Here you will find 11 crystals that contain bromine with their volume per atom and effective electron mass, each value calculated using PBE as implemented in GPAW 26.7.0.

```
crystal                volume per atom (Å³)  electron mass (mₑ)
K3I2Br (P-3m1)                        42.98                0.36
Cs2Sn2IBrCl4 (P4/mmm)                 38.78                0.12
Cs2Sn2Br3Cl3 (Pmmm)                   38.08                0.13
Sr2IBrCl2 (R3m)                       35.47                0.36
Cs2CaZnBr6 (Fm-3m)                    34.42                0.32
Rb2CaZnBr6 (Fm-3m)                    33.57                0.32
NaSnBr2F (P4/mmm)                     31.89                0.51
SrMgBr4 (R-3m)                        30.75                0.31
Na2InBr2Cl (P3m1)                     29.18                0.84
KLiBr2 (P4/mmm)                       27.39                0.42
CrCuAsBr (R3m)                        20.72                0.85
```

The effective electron mass spans a range from 0.12 mₑ for Cs2Sn2IBrCl4 up to 0.85 mₑ for CrCuAsBr, which mark the smallest and largest values in the set. By and large, the volume per atom and the effective electron mass move in opposite directions here: where the volume per atom is larger, the effective electron mass is usually smaller. K3I2Br runs against this trend. Its volume per atom is larger than that of SrMgBr4 (42.98 Å³ against 30.75 Å³), yet its effective electron mass is larger (0.36 mₑ against 0.31 mₑ).